We calculated the band gap, ionisation energy and electron affinity of 13 films that contain silicon with WC, using GPAW 26.7.0, and collected the results in this table. Before these calculations, all structures had been relaxed with PBEsol.

| crystal | crystal structure | film | band gap (eV) | ionisation energy (eV) | electron affinity (eV) |
|---|---|---|---|---|---|
| SiC2(11-20) | P-3m1 | 4.4 Å | 0.17 | 4.623 | 4.5 |
| SnGeSiC(11-20) | P3m1 | 7.4 Å | 0.26 | 4.597 | 4.3 |
| SrAl2Si2(11-20) | P-3m1 | 8.4 Å | 0.40 | 3.645 | 3.2 |
| Si5Sn(010) | Imm2 | 17.8 Å, H-capped | 0.50 | 4.174 | 3.7 |
| Si2Sn(100) | I4_1/amd | 8.2 Å, H-capped | 0.64 | 4.390 | 3.7 |
| Si7C(010) | Cm | 3.6 Å | 0.70 | 5.103 | 4.4 |
| Si6SO11(10-11) | – | 14 Å, S at the surface | 1.14 | 6.166 | 5.0 |
| Si6SeO11(10-11) | – | 14 Å, Se at the surface | 1.26 | 5.743 | 4.5 |
| SiGe(110) | zinc blende | 5.9 Å, H-capped | 1.55 | 4.614 | 3.1 |
| Si2GeN4(010) | P2_1/m | 5.9 Å | 1.64 | 6.060 | 4.4 |
| SiSn(100) | Ama2 | 4.2 Å, H-capped | 1.93 | 4.932 | 3.0 |
| SiGeN2O(100) | P2_1 | 9.6 Å | 2.96 | 6.674 | 3.7 |
| SiO2(100) | rutile | 10.5 Å | 4.62 | 8.467 | 3.8 |

In most cases, the crystals with a larger band gap also show a higher ionisation energy. Not every pair fits. The band gap of SiSn(100) is larger than that of Si6SO11(10-11) (1.93 eV against 1.14 eV), and still the ionisation energy of SiSn(100) is lower (4.932 eV against 6.166 eV). On average, the band gap is 2.50 eV for the 4 crystals that contain oxygen and 0.87 eV for the rest.